## Table of densities of states near the Fermi level for crystals of space group I4/mmm

LDA calculations in SIESTA 5.4.2 gave the densities of states near the Fermi level listed here for 19 crystals of space group I4/mmm. The structures were relaxed beforehand with r2SCAN, a different method. The mean atomic mass is not a calculated result but follows from the formula.

| crystal | mean atomic mass (u) | DOS within 0.2 eV of the Fermi level (states/eV per atom) |
|---|---|---|
| Hf2NbC3 | 81.0 | 0.25 |
| In4Ni | 103.6 | 0.47 |
| Ni2PdSi6 | 43.6 | 0.32 |
| ZrAl3 | 43.0 | 0.27 |
| Nb8Au | 104.5 | 0.89 |
| ZrNb2CN2 | 52.8 | 0.39 |
| In4Cu | 104.6 | 0.45 |
| V7Ru | 57.2 | 1.10 |
| Zr2TaC2N | 66.9 | 0.29 |
| KNi2Se2 | 62.9 | 1.16 |
| ZrZn3 | 71.8 | 0.38 |
| Cu8Pt | 78.2 | 0.29 |
| Ti4CN3 | 30.7 | 0.34 |
| HfAl3 | 64.9 | 0.29 |
| YRh2Si2 | 70.2 | 0.46 |
| InAu3Sb2 | 158.2 | 0.42 |
| V7Ni | 51.9 | 0.98 |
| Ti3Cu4 | 56.8 | 0.58 |
| Y2GeO4 | 44.9 | 0.27 |

KNi2Se2 tops the table in density of states near the Fermi level with 1.16 states/eV per atom, while Hf2NbC3 is at the bottom with 0.25 states/eV per atom. Across these crystals, mean atomic mass and density of states near the Fermi level do not follow each other in any clear way. The 4 crystals that contain nickel have a mean density of states near the Fermi level of 0.73 states/eV per atom, the others one of 0.44 states/eV per atom. V7Ru and Ti3Cu4 have nearly the same mean atomic mass (57.2 u and 56.8 u) but clearly different density of states near the Fermi level: 1.10 states/eV per atom against 0.58 states/eV per atom.